### Table of minimum direct gaps for crystals of three elements

Calculations with LDA in ABINIT supplied the minimum direct gaps of the 16 crystals of three elements shown in the table. All structures had been relaxed with r2SCAN+D3(BJ) prior to the calculations reported here. The mean atomic mass is determined by the formula and is independent of the calculations.

```
crystal	mean atomic mass (u)	minimum direct gap (eV)
W2Se3S (P3m1)	106.1	1.2
SrPbBr4 (P4/nmm)	102.4	2.7
WMoSe4 (P-6m2)	99.3	1.3
AuBiF4 (Cmmm)	80.3	0.3
W3MoS8 (R3m)	75.3	1.7
HfSn2S6 (P-3m1)	67.6	1.5
AuSbF4 (Cmmm)	65.8	0.5
MgAu2F12 (P-4m2)	43.1	1.3
MgAg2F12 (P-4m2)	31.2	0.6
AlPS4 (I222)	31.0	2.5
BPS4 (I222)	28.3	2.0
AlB7P8 (Pmm2)	21.9	0.6
Al3B5N8 (P-6m2)	15.4	2.7
Si2H2O3 (R-3)	15.2	6.2
Mg2H2O3 (P-3m1)	14.1	4.0
B6PN5 (P-6m2)	13.8	0.2
```

Across the table, the mean atomic mass and the minimum direct gap vary without a recognizable connection. The mean atomic mass hardly distinguishes Al3B5N8 from Si2H2O3, at 15.4 u and 15.2 u, whereas the minimum direct gap differs clearly: 2.7 eV against 6.2 eV. A mean minimum direct gap of 0.7 eV applies to the 4 crystals that contain fluorine, while the rest average 2.2 eV.